The following table gives calculated values of maximum gap near the Fermi level and maximum atomic spin moment for 12 point defects in crystals that contain nitrogen. All calculations used MS2 and were run in VASP. The crystal structures were relaxed beforehand with r2SCAN.

| crystal | crystal structure | defect | max. gap near the Fermi level (eV) | max. spin moment of an atom (μB) |
|---|---|---|---|---|
| Si2N2O | Cmc2_1 | B-doped, cell of 30 atoms | 5.064 | 0.32 |
| Ba2H3NO6 | P-62m | K-doped, cell of 24 atoms | 3.126 | 0.13 |
| Al5Ga3N8 | Pm | Mg-doped, cell of 32 atoms | 3.109 | 0.27 |
| BN | – | B vacancy, sheet, cell of 31 atoms | 2.546 | 0.58 |
| Si3Ge3N8 | P-6 | Ge vacancy, cell of 27 atoms | 1.684 | 0.60 |
| AlGa5N6 | R3 | 20% Fe | 1.256 | 3.89 |
| LaTiNO2 | I2_12_12_1 | 25% Cl | 1.195 | 0.48 |
| YScInN3 | P3m1 | Y vacancy, cell of 23 atoms | 1.050 | 0.35 |
| SiGe2Sn3N8 | Imm2 | Ga-doped, cell of 28 atoms | 0.952 | 0.10 |
| SiGe5N8 | I-4 | Ge vacancy (site 2 of 2), cell of 27 atoms | 0.925 | 0.54 |
| Sr2SiCN4 | C2/m | B-doped, cell of 32 atoms | 0.811 | 0.34 |
| Si2SnN4 | Pm | Sb-doped, cell of 28 atoms | 0.634 | 0.32 |

The maximum atomic spin moment and the maximum gap near the Fermi level show no clear relation in this table.